This table holds work function and density of states near the Fermi level for 18 films that contain silicon. The calculations used PBE as implemented in the unnamed plane-wave code.

```
crystal,crystal structure,film,work function (eV),DOS within 0.2 eV of the Fermi level (states/eV per atom)
TiVCo2Si2(100),Pmn2_1,5.4 Å,4.68,1.13
HfTiSi2(010),Pmc2_1,5.1 Å,4.12,1.11
W3Si4Ge2(100),C2/m,4.0 Å,4.51,1.07
Co6MoSi6(10-11),P6/mmm,7.3 Å,4.95,0.80
WMoSi2Ge2(010),Amm2,4.6 Å,4.45,0.69
TaPtWSi2Ge(100),–,"8 Å, Pt at the surface",4.78,0.67
CoSi(110),CsCl type,17.7 Å,4.81,0.66
NiPdSiGe(100),Pmn2_1,3.5 Å,4.64,0.50
HfSi(100),–,"14 Å, Hf at the surface",2.76,0.48
CaSi2(11-20),R-3m,3.9 Å,3.60,0.48
Si3Ge2SnC2(11-20),P3m1,5.5 Å,4.71,0.46
Ni4Si2GeSn(010),–,"12 Å, Sn at the surface",4.13,0.44
CoNi2IrSi6Ge2(11-20),–,"8 Å, Ir at the surface",4.89,0.37
NiIrSi2(010),Pmc2_1,17.9 Å,4.69,0.32
Pd2SiGe(001),P2_1,10.7 Å,4.44,0.29
SiGe2Pb(11-20),R3m,6.3 Å,4.18,0.28
Pt2SiGe(100),Pmma,5.0 Å,4.75,0.17
Si3Ge3Sn2C2(010),Cm,7.5 Å,4.44,0.17
```

The density of states near the Fermi level and the work function show no clear relation in this table. The work function is largest for Co6MoSi6(10-11), with 4.95 eV, and smallest for HfSi(100), with 2.76 eV. Crystals that contain cobalt (4 of them) average 4.83 eV in work function, the rest 4.30 eV.